The density, formation energy and mean nearest-neighbour distance shown for these 10 crystals of space group R3m that contain nitrogen come from PET-OMat-S calculations run in UPET. Unlike the other columns, the mean atomic mass follows directly from the formula.

| crystal | mean atomic mass (u) | density (g/cm³) | formation energy (eV/atom) | mean nearest-neighbour distance (Å) |
|---|---|---|---|---|
| ZrTaCN | 74.5 | 10.534 | -1.16 | 2.2410 |
| HfNbCN | 74.4 | 10.588 | -1.13 | 2.2494 |
| Al2In3As4N | 71.2 | 4.873 | -0.16 | 2.4386 |
| In2PN | 68.7 | 5.421 | 0.07 | 2.2977 |
| TiTaCN | 63.7 | 10.033 | -1.13 | 2.1707 |
| AlGaSbN | 58.1 | 5.251 | -0.07 | 2.1452 |
| TiNbCN | 41.7 | 6.525 | -1.07 | 2.1679 |
| ZrTi2Cr2N5 | 36.1 | 6.153 | -1.23 | 2.1128 |
| ScGaN2 | 35.7 | 4.459 | -1.02 | 2.0120 |
| TiVCN | 31.2 | 5.514 | -1.05 | 2.0927 |

As a rule, the density is lower where the formation energy is higher, with some exceptions. Compared with ScGaN2, In2PN has the higher formation energy (0.07 eV/atom against -1.02 eV/atom) and still the higher density (5.421 g/cm³ against 4.459 g/cm³). Down one group of the periodic table, the formation energy falls at every step: TiVCN -1.05 eV/atom, TiNbCN -1.07 eV/atom, TiTaCN -1.13 eV/atom.